Band gap and effective hole mass for a set of crystals of four elements

I ran PBE+D3(BJ) calculations in Quantum ESPRESSO for 10 crystals of four elements, and the table below gives the band gap and effective hole mass that came out of them. The geometries come from an earlier relaxation with PBEsol, not from these calculations.

```
crystal,structure,band gap (eV),hole mass (mₑ)
Al2CuAgSe4,I-4,0.98,0.364
AlGaIn2O6,R3,2.22,1.715
Al6BiSbAs4,C222,0.91,0.177
Al4SbAs2P,Pm,0.76,0.364
KLaSi2O6,Pmn2_1,2.86,4.332
AlGa4In2P7,Imm2,1.37,0.250
SiGe2SnO8,C2,3.01,3.270
Al6SbAs3P2,P31m,1.66,0.329
Sr6SbPN2,P4/mmm,0.34,0.246
Al2GaP2N,Imm2,0.83,0.324
```

The band gap and the effective hole mass broadly go together here, so that a larger band gap usually comes with a larger effective hole mass. Not every pair fits, though. AlGa4In2P7 has a band gap of 1.37 eV and Al4SbAs2P one of 0.76 eV, so AlGa4In2P7 is the one with the larger band gap, and still its effective hole mass of 0.250 mₑ is smaller than the 0.364 mₑ of Al4SbAs2P. With PBE+D3(BJ), calculated band gaps usually come out smaller than measured values. Keep in mind that these calculations say nothing about whether every one of these crystals can be made, and some are known only on paper.